Below are 9 crystals that contain germanium with their minimum direct gap, volume per atom and isotopically pure lattice thermal conductivity at 300 K. All values were calculated with r2SCAN using the unnamed plane-wave code.

```
crystal  structure  minimum direct gap (eV)  volume per atom (Å³)  lattice thermal conductivity at 300 K, single isotopes (W/(m K))
GeTe           R3m                    0.860                27.985                                                              3.64
Si3Ge5         R3m                    0.855                21.734                                                             46.61
SiGe          R-3m                    0.816                21.388                                                             74.66
Si4Ge         C2/m                    1.111                20.610                                                             64.39
Ge5SnN8       R-3m                    1.807                10.456                                                             34.30
HfGeO4      I4_1/a                    5.140                10.329                                                             12.80
TiGe3O8       Pmmm                    1.825                 9.607                                                             27.01
Ge2SiN4        R3m                    2.507                 9.337                                                             46.17
Si3GeO8       Pmmm                    4.947                 8.167                                                             51.78
```

Of all the entries, HfGeO4 has the largest minimum direct gap, at 5.140 eV. The smallest minimum direct gap, 0.816 eV, is found for SiGe. The minimum direct gap and the volume per atom broadly run in opposite directions: crystals with a larger minimum direct gap generally have a smaller volume per atom. For GeTe and SiGe the order is different: GeTe has the larger minimum direct gap (0.860 eV versus 0.816 eV), while its volume per atom (27.985 Å³) is larger than that of SiGe (21.388 Å³).